Computed mean nearest-neighbour distance and density of selected crystals of three elements

Listed are 10 crystals of three elements with their mean nearest-neighbour distance and density, as calculated by PET-OMAD-S in UPET. The column of mean atomic mass is derived from the chemical formula alone.

```
crystal            mean nearest-neighbour distance (Å)  density (g/cm³)  mean atomic mass (u)
Cs2BrCl (P-3m1)                                   3.51            3.632                    95
SrCdHg2 (Heusler)                                 3.19           10.009                   150
HfTaIr6 (P4/mmm)                                  2.73           21.158                   189
In3Sb2As (Imm2)                                   2.70            5.671                   110
Ga4Sb3P (P-43m)                                   2.50            5.356                    84
TlCu4S3 (P4/mmm)                                  2.42            6.882                    69
ZnCd2S3 (Imm2)                                    2.39            4.701                    64
Sc5In2N7 (Immm)                                   2.23            5.674                    39
HfWO4 (P-1)                                       2.04           10.935                    71
HfTiO4 (Pmmm)                                     1.99            7.049                    48
```

A higher mean atomic mass mostly goes with a larger mean nearest-neighbour distance. One departure from this is found for HfTaIr6 compared with Cs2BrCl. The mean atomic mass is higher for HfTaIr6 (189 u against 95 u), but the mean nearest-neighbour distance is smaller (2.73 Å against 3.51 Å). Likewise, the tendency is not followed by HfWO4 and ZnCd2S3. A higher mean atomic mass is found for HfWO4 than for ZnCd2S3 (71 u and 64 u, respectively), while the mean nearest-neighbour distance of HfWO4, at 2.04 Å, is smaller than that of ZnCd2S3, at 2.39 Å. At the ends of the range of the mean nearest-neighbour distance stand Cs2BrCl (3.51 Å) and HfTiO4 (1.99 Å).